In this example we consider 21 crystals that contain nitrogen. For each of them the volume per atom, formation energy and density were calculated at the PET-OMat-S level using UPET, and the results are collected in the following table.

| crystal | structure | volume per atom (Å³) | formation energy (eV/atom) | density (g/cm³) |
|---|---|---|---|---|
| B3AsN4 | P-43m | 7.84 | 0.043 | 4.326 |
| NbV3N4 | Pm-3m | 9.50 | -0.975 | 6.591 |
| Cr2N | P-31m | 9.61 | -0.443 | 6.796 |
| SiGe5N8 | F-43m | 9.92 | -0.118 | 6.019 |
| Al2B2PN3 | P3m1 | 9.95 | -0.801 | 3.098 |
| TaVCN | R3m | 10.14 | -0.804 | 10.557 |
| HfTi4C2N3 | R3m | 10.33 | -1.432 | 7.011 |
| TiNbN2 | P4/mmm | 10.41 | -1.327 | 6.732 |
| V2CrWN2 | P4mm | 10.53 | -0.665 | 9.615 |
| Nb4CrN5 | C2/m | 10.63 | -0.824 | 7.708 |
| HfRuN2 | P-6m2 | 11.18 | -0.241 | 11.417 |
| ZrNb5CN5 | P4mm | 11.37 | -1.033 | 7.765 |
| Al3Ga2InN6 | P3m1 | 11.85 | -0.838 | 4.895 |
| In2B2PN3 | P3m1 | 12.51 | 0.031 | 5.378 |
| Y4Sc3InN8 | P2/m | 13.32 | -1.559 | 5.591 |
| Y3ZrN4 | Cmmm | 13.90 | -1.816 | 6.181 |
| MoBiN3 | P4mm | 14.69 | 0.104 | 7.843 |
| HfW2N | Cmmm | 14.74 | -0.362 | 15.774 |
| Hf2SeN2 | P-3m1 | 15.12 | -1.708 | 10.193 |
| In3P2N | Pm | 22.50 | -0.049 | 5.172 |
| SmGd2AlN | P4/mmm | 23.04 | -0.870 | 7.292 |

For the crystals listed, density and volume per atom appear to be unrelated. Let us recall how density is obtained. We take the mean atomic mass, in u, and divide it by the volume per atom, in Å³. Multiplying by 1.6605 then gives the density in g/cm³.